The following table gives the mean nearest-neighbour distance, band gap and energy above the bulk for 10 sheets that contain tin. These values come from rev-vdW-DF2 calculations carried out in VASP 6.6.1.

```
crystal	form	mean nearest-neighbour distance (Å)	band gap (eV)	energy above the bulk (J/m²)
TaSnSe2S2	single layer	2.533	0.00	0.31
TaSnSe4	2 layers	2.610	0.00	0.33
HfSnSe4	single layer	2.693	0.00	0.31
HgSnS2	3 layers	2.611	0.00	1.17
Sn2TeSe2S	single layer	2.709	0.00	0.31
SnO	5 layers	2.245	0.41	0.42
GeSnSeS	3 layers	2.566	0.61	0.55
CdSnS2	single layer	2.557	0.88	0.30
Sn2SbS2I3	single layer	2.759	1.14	0.35
BaSnF4	2 layers	2.345	3.51	0.23
```

Ordering the crystals by energy above the bulk does not produce a recognizable trend in the band gap. HgSnS2 has the highest energy above the bulk in the table, and BaSnF4 has the lowest energy above the bulk.